# Calculated values of linear thermal expansion coefficient at 300 K and longitudinal speed of sound across crystals of two elements

The table below lists the calculated linear thermal expansion coefficient at 300 K and longitudinal speed of sound of 7 crystals of two elements. All values were obtained with LDA in Quantum ESPRESSO 7.5.

```
crystal            linear thermal expansion at 300 K (×10⁻⁶/K)  longitudinal speed of sound (km/s)
ZnS (zinc blende)                                          5.7                               5.601
MgO (rock salt)                                           10.0                               9.778
CaO (rock salt)                                           10.6                               8.293
SrO (rock salt)                                           11.3                               6.000
BaO (rock salt)                                           12.6                               4.736
CdF2 (fluorite)                                           15.4                               5.118
SnSe (rock salt)                                          18.2                               4.067
```

Of all the entries, SnSe reaches the largest linear thermal expansion coefficient at 300 K, 18.2 ×10⁻⁶/K, whereas ZnS shows the smallest, 5.7 ×10⁻⁶/K. In general, the linear thermal expansion coefficient at 300 K is smaller where the longitudinal speed of sound is higher, although the trend is not strict. The trend does not hold for CaO and ZnS. Although the longitudinal speed of sound of CaO, 8.293 km/s, is higher than that of ZnS, 5.601 km/s, its linear thermal expansion coefficient at 300 K is larger, at 10.6 ×10⁻⁶/K against 5.7 ×10⁻⁶/K. Along MgO 10.0 ×10⁻⁶/K, CaO 10.6 ×10⁻⁶/K, SrO 11.3 ×10⁻⁶/K, BaO 12.6 ×10⁻⁶/K, a series in which a single element moves down its group, the linear thermal expansion coefficient at 300 K increases step by step.